### Calculated work function and density of states near the Fermi level of films with (110) faces

For 8 films with (110) faces, work function and density of states near the Fermi level were calculated with PBEsol using VASP 6.6.1. The results are given below. Relaxation of the structures had been done separately with LDA.

| crystal | crystal structure | film | work function (eV) | DOS within 0.2 eV of the Fermi level (states/eV per atom) |
|---|---|---|---|---|
| HfTiN2(110) | P4/mmm | 4.3 Å | 2.7 | 0.5 |
| Al2Ru(110) | antifluorite | 4.1 Å | 4.3 | 0.4 |
| Al2CuAg(110) | P4mm | 8.0 Å | 4.4 | 0.4 |
| ZrAlRu2(110) | – | 8 Å, Zr at the surface | 4.4 | 0.7 |
| AlGaRu2(110) | – | 8 Å, Ga at the surface | 4.7 | 0.9 |
| AlRu(110) | – | 8 Å, Al at the surface | 4.8 | 0.9 |
| Al2CoNi(110) | P4/mmm | 11.9 Å | 4.9 | 0.6 |
| MnIr(110) | P4/mmm | 3.7 Å | 5.1 | 1.5 |

Where the work function is larger, the density of states near the Fermi level is usually higher too. Al2CoNi(110) and AlGaRu2(110) do not follow this tendency. Al2CoNi(110) has the larger work function (4.9 eV against 4.7 eV), but its density of states near the Fermi level is lower (0.6 states/eV per atom against 0.9 states/eV per atom).